# Bulk modulus, Debye temperature and mean nearest-neighbour distance of crystals that contain sodium

We calculated the bulk modulus, Debye temperature and mean nearest-neighbour distance of 16 crystals that contain sodium. The method was PBEsol. The program was GPAW 26.7.0. The results are collected in the table below.

| crystal | bulk modulus (GPa) | elastic Debye temperature (K) | mean nearest-neighbour distance (Å) |
|---|---|---|---|
| NaBH4 (P4_2/nmc) | 24.07 | 529.27 | 1.423 |
| Na3LiH4 (Pm-3m) | 27.13 | 594.82 | 2.314 |
| Rb2KNaS6 (Cm) | 19.36 | 208.48 | 2.516 |
| NaCuSe (P4/nmm) | 45.42 | 266.67 | 2.665 |
| NaLiGa2Te4 (I-4) | 26.66 | 139.53 | 2.692 |
| K3NaH4 (Pm-3m) | 16.87 | 351.25 | 2.710 |
| NaLi5Sb2 (P3m1) | 27.72 | 315.24 | 2.763 |
| Cs2NaInCl6 (Fm-3m) | 22.18 | 200.46 | 2.773 |
| Na6SeS2 (I4/mmm) | 28.35 | 324.10 | 2.842 |
| Cs2NaSbCl6 (Fm-3m) | 20.77 | 189.29 | 2.868 |
| NaLiTe (P4/nmm) | 25.05 | 232.72 | 2.903 |
| Na3AgBr4 (Pm-3m) | 28.55 | 197.57 | 2.918 |
| Na2Se (antifluorite) | 25.57 | 268.00 | 2.933 |
| Na2AuSn (F-43m) | 43.86 | 188.65 | 3.008 |
| KNaTe (P4/nmm) | 18.03 | 182.72 | 3.240 |
| NaIn3 (Cu3Au type) | 36.08 | 175.22 | 3.256 |

Next, compare the mean nearest-neighbour distance with the bulk modulus. In this table, the two show no clear relation. Which crystal has the highest bulk modulus? The answer is NaCuSe, with 45.42 GPa. The lowest bulk modulus is found for K3NaH4, with 16.87 GPa. A similar mean nearest-neighbour distance does not mean a similar bulk modulus. KNaTe has 3.240 Å and NaIn3 has 3.256 Å. Yet their bulk modulus values are 18.03 GPa and 36.08 GPa.